Here are 10 point defects in crystals that contain oxygen, each with its maximum atomic spin moment and gap between filled and empty levels. None of these numbers is measured. They come from HSE06 calculations that I ran in VASP. The geometries were relaxed beforehand, using r2SCAN.

```
crystal,crystal structure,defect,max. spin moment of an atom (μB),gap between filled and empty levels (eV)
Mg2GeO4,spinel,"Bi-doped, cell of 56 atoms",0.17,1.415
BaCu2O2,I4_1/amd,"Cd-doped, cell of 30 atoms",0.18,0.765
InCuO2,R-3m,"Zn-doped, cell of 28 atoms",0.19,0.000
Y2Si2O7,C2/m,"Sr-doped, cell of 33 atoms",0.29,0.402
SrSnO3,Imma,2.78% P,0.36,1.693
WPbO4,P2_13,"V-doped, cell of 24 atoms",0.42,0.000
KPd2O3,R-3m,"Ba-doped, cell of 48 atoms",0.57,1.135
TiNiO3,R-3,"N-doped, cell of 40 atoms",1.71,1.591
HfSiO4,I4_1/amd,"Mn-doped, cell of 36 atoms",3.76,0.000
BiFeO3,R3c,"Zr-doped, cell of 40 atoms",4.15,0.811
```

In this table I find no clear connection between the maximum atomic spin moment and the gap between filled and empty levels.